Below are calculated band gap and effective electron mass for 9 crystals of space group P-6m2. Method: LDA, program: SIESTA. The geometries used here were relaxed with rev-vdW-DF2 first. One thing to remember: LDA tends to underestimate band gaps relative to measurement.

| crystal | band gap (eV) | electron mass (mₑ) |
|---|---|---|
| WMoTe4 | 0.7 | 0.466 |
| WMoTe2Se2 | 0.7 | 0.481 |
| W3MoTe8 | 0.8 | 0.469 |
| BN | 4.2 | 0.836 |
| WMo3O8 | 0.5 | 0.641 |
| GaB5P3N3 | 0.6 | 0.324 |
| Al2PN | 0.4 | 0.157 |
| Mo2Te3Se | 0.3 | 0.675 |
| AlB5P3N3 | 0.6 | 0.325 |

Of all the crystals here, Al2PN has the smallest effective electron mass, 0.157 mₑ, and BN the largest, 0.836 mₑ. Within this table, knowing the effective electron mass doesn't help much in guessing the band gap. For the 3 crystals that contain phosphorus, the effective electron mass averages 0.269 mₑ. The others average 0.595 mₑ.